The table lists transverse speed of sound, mean nearest-neighbour distance and shear modulus for 9 crystals of space group C2. I calculated every value with MACE-MPA-0+D3(BJ), running MACE.

| crystal | transverse speed of sound (km/s) | mean nearest-neighbour distance (Å) | shear modulus (GPa) |
|---|---|---|---|
| GeC2O6 | 4.367 | 1.43 | 72 |
| Si4GeSnO12 | 3.141 | 1.65 | 33 |
| LuYSi2O7 | 3.536 | 1.74 | 64 |
| Ge3SnO7 | 2.907 | 1.83 | 46 |
| SiSn2PbO8 | 2.170 | 1.91 | 28 |
| Y2ScCu2AgO6 | 2.552 | 1.98 | 33 |
| Na3LiNb4O12 | 2.501 | 1.98 | 24 |
| LiCuAg6O4 | 1.618 | 2.06 | 20 |
| AlGaP2Se8 | 1.755 | 2.26 | 13 |

Where the mean nearest-neighbour distance is larger, the transverse speed of sound tends to be lower. Against this, Y2ScCu2AgO6 has a larger mean nearest-neighbour distance than SiSn2PbO8 (1.98 Å against 1.91 Å), while its transverse speed of sound is higher: 2.552 km/s against 2.170 km/s. Of all the crystals here, AlGaP2Se8 has the largest mean nearest-neighbour distance (2.26 Å) and GeC2O6 the smallest (1.43 Å).